Table of lattice parameter a, band gap, formation energy and density for crystals of space group C2 that contain bismuth

The table lists the lattice parameter a, band gap, formation energy and density of 8 crystals of space group C2 that contain bismuth, calculated with PBEsol in GPAW 26.7.0.

| crystal | a (Å) | band gap (eV) | formation energy (eV/atom) | density (g/cm³) |
|---|---|---|---|---|
| AlCuBi2P2 | 10.9403 | 0.00 | 0.0487 | 7.2 |
| BiSbSe3 | 10.3815 | 0.32 | -0.2295 | 7.0 |
| BaLaBiI8 | 9.7637 | 1.16 | -1.3688 | 6.0 |
| BiSbS3 | 9.8766 | 0.71 | -0.2664 | 5.8 |
| BaLaBiH8 | 6.8512 | 0.79 | -0.1506 | 5.5 |
| Ga2Cd2BiSbS8 | 7.7776 | 0.90 | -0.4202 | 4.5 |
| BaLaBiCl8 | 8.5843 | 3.14 | -1.9804 | 4.5 |
| InAu10Bi | 10.1109 | 0.00 | -0.0422 | 17.3 |

There is a tendency for the formation energy to be lower when the band gap is larger. BaLaBiH8 and BiSbSe3 run counter to this tendency. The band gap of BaLaBiH8 (0.79 eV) exceeds that of BiSbSe3 (0.32 eV), whereas the formation energy of BaLaBiH8 (-0.1506 eV/atom) is higher than that of BiSbSe3 (-0.2295 eV/atom).